Volume per atom and density of states near the Fermi level calculated for crystals that contain nickel

For 14 crystals that contain nickel, the volume per atom and density of states near the Fermi level are given in the following table. The values were obtained from calculations with LDA in VASP.

| crystal | structure | volume per atom (Å³) | DOS within 0.2 eV of the Fermi level (states/eV per atom) |
|---|---|---|---|
| Fe2Ni3 | R-3m | 9.852 | 1.72 |
| Ni6Cu2C | Fm-3m | 9.867 | 0.97 |
| TiGaNi | P-62m | 13.040 | 0.60 |
| ZrZnNi4 | F-43m | 12.092 | 0.58 |
| NiPdSi | half-Heusler | 13.763 | 0.57 |
| AlNi2 | P-3m1 | 10.875 | 0.52 |
| CaHfNi2C2 | P-4m2 | 13.662 | 0.48 |
| NiCu2Sn | Pm | 12.876 | 0.43 |
| Ni3PtGe4 | R3 | 13.492 | 0.43 |
| NiRu2Si6 | P-3m1 | 14.027 | 0.40 |
| InNiSn | I4/mmm | 18.509 | 0.38 |
| SrNiSnH | P4/nmm | 18.089 | 0.35 |
| NiSi | P2_13 | 10.947 | 0.32 |
| Li2NiAs2 | Cmcm | 15.628 | 0.21 |

A higher density of states near the Fermi level mostly goes with a smaller volume per atom in this table, but not in every case. Not all crystals follow the trend, as NiPdSi and NiSi show. The density of states near the Fermi level is higher for NiPdSi (0.57 states/eV per atom versus 0.32 states/eV per atom), but the volume per atom of NiPdSi, 13.763 Å³, is larger than that of NiSi, 10.947 Å³. Another exception is seen when TiGaNi is compared with AlNi2. Although the density of states near the Fermi level of TiGaNi is higher (0.60 states/eV per atom versus 0.52 states/eV per atom), the volume per atom of TiGaNi is larger, with 13.040 Å³ against 10.875 Å³.